Calculated change in volume per atom, substitution energy and gap between filled and empty levels of selenium-doped crystals

This table contains change in volume per atom, substitution energy and gap between filled and empty levels of 9 selenium-doped crystals, computed at the HSE06 level with the unnamed plane-wave code.

```
crystal    crystal structure                      defect  change in volume (%)  substitution energy (eV)  gap between filled and empty levels (eV)
SiO2                P4_12_12  Se-doped, cell of 24 atoms                 -0.36                     8.564                                     5.393
CaV2O6                  C2/m  Se-doped, cell of 54 atoms                  0.45                     3.272                                     2.873
BeCd3S4                P-43m  Se-doped, cell of 32 atoms                  0.88                     0.180                                     2.604
CuCSN                    R3m  Se-doped, cell of 32 atoms                  1.70                     0.414                                     3.435
Cu2ZnSnS4              I-42m  Se-doped, cell of 32 atoms                  2.22                     3.873                                     1.309
ZnS                      R3m  Se-doped, cell of 30 atoms                  2.28                     4.052                                     2.290
SrBi2O6                P-31m  Se-doped, cell of 27 atoms                  4.70                     2.235                                     1.613
CuPN2                  I-42d  Se-doped, cell of 40 atoms                  4.95                     4.345                                     1.183
InCuO2                  R-3m  Se-doped, cell of 28 atoms                  5.01                     3.084                                     1.690
```

In general, the gap between filled and empty levels is smaller where the change in volume per atom is larger. An exception is seen for Se-doped InCuO2 and Se-doped Cu2ZnSnS4: Se-doped InCuO2 has the larger change in volume per atom of the two (5.01 % against 2.22 %), yet its gap between filled and empty levels is larger (1.690 eV against 1.309 eV).

The defects are neutral, and their energies are given for atoms exchanged with the pure elements.